**Crystals of space group P2_1/c that contain nitrogen: lattice parameter c and density**

We calculated lattice parameter c and density for 6 crystals of space group P2_1/c that contain nitrogen. The method was r2SCAN. The program was VASP 6.6.1. The results are listed below. The mean atomic mass follows directly from the formula of each crystal.

```json
[
  {"crystal": "TaNO", "c (Å)": 5.196, "density (g/cm³)": 10.9, "mean atomic mass (u)": 70.3},
  {"crystal": "TaSeN", "c (Å)": 5.589, "density (g/cm³)": 10.4, "mean atomic mass (u)": 91.3},
  {"crystal": "TaSN", "c (Å)": 5.430, "density (g/cm³)": 9.3, "mean atomic mass (u)": 75.7},
  {"crystal": "ZnSnN2", "c (Å)": 5.886, "density (g/cm³)": 6.2, "mean atomic mass (u)": 53.0},
  {"crystal": "SrVN2", "c (Å)": 5.675, "density (g/cm³)": 4.6, "mean atomic mass (u)": 41.6},
  {"crystal": "Na3BN2", "c (Å)": 7.808, "density (g/cm³)": 2.2, "mean atomic mass (u)": 18.0}
]
```

The lattice parameter c ranges from 5.196 Å for TaNO to 7.808 Å for Na3BN2. A larger lattice parameter c tends to go with a lower density. TaSeN and TaSN run against this tendency. The lattice parameter c of TaSeN is larger, at 5.589 Å against 5.430 Å. Yet its density is higher, at 10.4 g/cm³ against 9.3 g/cm³. TaSeN and SrVN2 have nearly the same lattice parameter c, 5.589 Å and 5.675 Å. Their densities differ clearly, at 10.4 g/cm³ and 4.6 g/cm³. For the 3 crystals that contain tantalum, the lattice parameter c averages 5.405 Å. For all others it averages 6.456 Å.